For 15 films that contain indium, the table gives the surface energy and mean nearest-neighbour distance. These are calculated values, obtained with MACE-MPA-0 in MACE.

```
crystal             crystal structure    film  surface energy (J/m²)  mean nearest-neighbour distance (Å)
Al3InN4(010)                       Cm   6.4 Å                    1.7                                 1.88
InN(110)                    rock salt   8.2 Å                    1.5                                 2.29
GaInO3(001)                      C2/m  17.9 Å                    1.3                                 1.92
In2O3(0001)                    P3_121   4.9 Å                    1.2                                 2.06
InBiO3(11-20)                     R3c  11.7 Å                    0.8                                 2.16
In2Ni3Bi2(110)                   C2/m   7.9 Å                    0.8                                 2.60
ScInO3(001)                      C2/m   6.6 Å                    0.7                                 2.13
AlGaInP3(11-20)                  P3m1   8.0 Å                    0.6                                 2.38
SrIn2SbP(11-20)                P6_3mc   6.6 Å                    0.5                                 2.76
Mg4InSb(11-20)                   R-3m   4.8 Å                    0.5                                 2.91
Al2GaIn2As5(11-20)                R3m   4.1 Å                    0.5                                 2.49
In2AsP(11-20)                     R3m   4.2 Å                    0.4                                 2.55
GaInSb2(11-20)                    R3m   8.9 Å                    0.4                                 2.72
GaIn2Te3(100)                    C2/m  19.2 Å                    0.2                                 2.97
InBi(001)                      P4/nmm  15.0 Å                    0.1                                 3.11
```

The mean nearest-neighbour distance ranges from 1.88 Å for Al3InN4(010) up to 3.11 Å for InBi(001). In most of the table, the surface energy falls as the mean nearest-neighbour distance rises, so that a larger mean nearest-neighbour distance tends to come with a lower surface energy.

In2Ni3Bi2(110) and AlGaInP3(11-20) go against this. Although In2Ni3Bi2(110) has the larger mean nearest-neighbour distance of the two (2.60 Å and 2.38 Å), its surface energy of 0.8 J/m² is higher than the 0.6 J/m² of AlGaInP3(11-20). The same kind of exception appears with SrIn2SbP(11-20) and In2AsP(11-20). Here SrIn2SbP(11-20) is the one with the larger mean nearest-neighbour distance, 2.76 Å as opposed to 2.55 Å, yet the surface energy of SrIn2SbP(11-20), 0.5 J/m², is higher than the 0.4 J/m² found for In2AsP(11-20).